The table below lists the band gap, mean nearest-neighbour distance and minimum optical phonon frequency of 10 crystals that contain lithium, as calculated with PBE+D3(BJ) in CP2K.

```
crystal       structure  band gap (eV)  mean nearest-neighbour distance (Å)  min. optical phonon at Γ (cm⁻¹)
Li2O       antifluorite           5.30                               1.9713                           457.02
LiBiCl4            C2/m           2.82                               2.6285                            66.29
LiBiBr4            C2/m           2.41                               2.7802                            49.96
LiBiI4             C2/m           2.01                               3.0012                            40.04
LiAlPbAs2          Pmmm           0.00                               2.6334                            32.10
LiCd2            P6/mmm           0.00                               2.8512                           -32.72
LiAu2            P6/mmm           0.00                               2.7007                           -38.03
LiAg2            P6/mmm           0.00                               2.6978                           -64.16
LiZn2            P6/mmm           0.00                               2.5445                          -131.76
LiBiO3             R-3c           0.47                               1.9468                          -180.13
```

On the whole, the band gap is larger where the minimum optical phonon frequency is higher, though the tendency is not without exceptions. Compare LiAlPbAs2 with LiBiO3. The minimum optical phonon frequency of LiAlPbAs2 is 32.10 cm⁻¹, that of LiBiO3 -180.13 cm⁻¹, and yet the band gap of LiAlPbAs2 (0.00 eV) is smaller than that of LiBiO3 (0.47 eV). In the table, a negative frequency stands for an imaginary one. An imaginary frequency shows that the structure is not stable in this form.